Computed band gaps in crystals of space group P4mm that contain oxygen

This table gives calculated values of the band gaps for 10 crystals of space group P4mm that contain oxygen. The calculations used r2SCAN as implemented in VASP 6.6.1. All structures used here had previously been relaxed with PBE. Mean atomic masses are given for reference. They follow from the chemical formulas and are not results of the calculations.

| crystal | mean atomic mass (u) | band gap (eV) |
|---|---|---|
| Sr2ZrTiO6 | 41 | 2.966 |
| AuAsO2 | 76 | 0.000 |
| BaCaNb2O6 | 46 | 0.000 |
| ZrHfPb2O6 | 78 | 2.647 |
| SrCaNb2O6 | 41 | 0.000 |
| FeIrBi2O6 | 76 | 0.000 |
| AuBiO2 | 109 | 0.000 |
| SrTi2PbO6 | 49 | 2.014 |
| CsNbO3 | 55 | 1.989 |
| AuSbO2 | 88 | 0.160 |

Going down a group of the periodic table does not change the band gap in a single direction here: AuAsO2 0.000 eV, AuSbO2 0.160 eV, AuBiO2 0.000 eV. In this table, the band gap and the mean atomic mass show no clear relation to each other. A mean band gap of 0.053 eV is found for the 3 crystals that contain gold, against 1.374 eV for all other entries.

Some of the crystals considered here exist only on paper, and calculations like these do not show whether all of them can be made.